Computed elastic constant C33 and Young's modulus for crystals of space group P4/mmm

For this table we took 16 crystals of space group P4/mmm and ran PBEsol calculations in GPAW to get their elastic constant C33 and Young's modulus. Mean atomic mass was taken straight from the formula rather than from the calculations.

| crystal | C33 (GPa) | mean atomic mass (u) | Young's modulus (GPa) |
|---|---|---|---|
| CsRbCa2I6 | 38.4 | 106.0 | 22 |
| Ag3Au | 156.2 | 130.1 | 95 |
| HgCdTe2 | 101.5 | 142.1 | 60 |
| MnZn2 | 165.2 | 61.9 | 104 |
| TiAl5Co | 238.5 | 34.5 | 196 |
| Cr2FeRuN | 617.6 | 55.0 | 457 |
| RbMg4As2P | 41.7 | 45.4 | 43 |
| TaSF2 | 385.8 | 62.8 | 127 |
| LiInTl2Cl6 | 36.8 | 74.3 | 30 |
| HfRuN2 | 636.4 | 76.9 | 237 |
| Lu3InN4 | 375.8 | 87.0 | 327 |
| HgPt | 215.0 | 197.8 | 115 |
| Al2Ru | 335.4 | 51.7 | 194 |
| CsMg4As2P | 42.0 | 51.4 | 50 |
| KMg4As2P | 42.8 | 39.6 | 32 |
| LiLaAg2 | 58.7 | 90.4 | 48 |

The highest Young's modulus in the table belonged to Cr2FeRuN (457 GPa), and the lowest Young's modulus belonged to CsRbCa2I6 (22 GPa). When we lined up elastic constant C33 against Young's modulus, the crystals with a higher elastic constant C33 mostly had a higher Young's modulus too, though not in every case.

TaSF2 and TiAl5Co were among the cases that broke the trend. With 385.8 GPa, TaSF2 had an elastic constant C33 that was higher than the 238.5 GPa of TiAl5Co, and still its Young's modulus of 127 GPa was lower than the 196 GPa of TiAl5Co. When we split the table, the 3 crystals that contain nitrogen averaged a Young's modulus of 340 GPa and the rest one of 86 GPa.

These calculations could not show whether every one of these crystals can actually be made. Some exist only on paper.